I ran LDA calculations in Quantum ESPRESSO for 6 sheets that contain tungsten, and the table gives their electron affinity, band gap and ionisation energy.

\begin{tabular}{lrrrr}
\hline
crystal & form & electron affinity (eV) & band gap (eV) & ionisation energy (eV) \\
\hline
WMoS4 & single layer & 4.20 & 1.854 & 6.053 \\
WS2 & turned 180°, S over a hollow & 4.09 & 1.451 & 5.543 \\
WMoSe3S & single layer & 3.90 & 1.680 & 5.579 \\
WMoSe4 & single layer & 3.90 & 1.567 & 5.462 \\
WSe2 & turned 180°, Se over a hollow & 3.87 & 1.423 & 5.296 \\
WMoTe4 & single layer & 3.82 & 1.180 & 5.001 \\
\hline
\end{tabular}

The largest band gap in the table belongs to WMoS4 (1.854 eV), the smallest to WMoTe4 (1.180 eV). The ionisation energy and the band gap tend to move together in this set: crystals with a higher ionisation energy usually have a larger band gap. An exception to this is WS2. Its ionisation energy (5.543 eV) is higher than that of WMoSe4 (5.462 eV), yet its band gap (1.451 eV) is smaller than the 1.567 eV of WMoSe4.